Calculated values: band gaps of crystals of space group P3m1

The following 7 crystals of space group P3m1 are shown with band gaps. The calculations used HSE06 and were run in VASP 6.6.1. Before these calculations, all crystal structures had been relaxed with PBE. The mean atomic mass needs no calculation. The formula alone fixes it.

| crystal | band gap (eV) | mean atomic mass (u) |
|---|---|---|
| Al4As3P | 2.353 | 45.46 |
| La3Sc2InN6 | 1.420 | 58.79 |
| B3P2N | 1.269 | 18.06 |
| In3SbP2 | 0.000 | 88.03 |
| Mn2TeO | 0.000 | 63.37 |
| Zr3Si5C8 | 1.513 | 31.89 |
| Al3Ga3SbP5 | 0.446 | 47.23 |

A higher mean atomic mass goes with a smaller band gap in most cases here. Compare Al4As3P and B3P2N. The mean atomic mass is higher for Al4As3P (45.46 u) than for B3P2N (18.06 u). The band gap is larger for Al4As3P (2.353 eV) than for B3P2N (1.269 eV).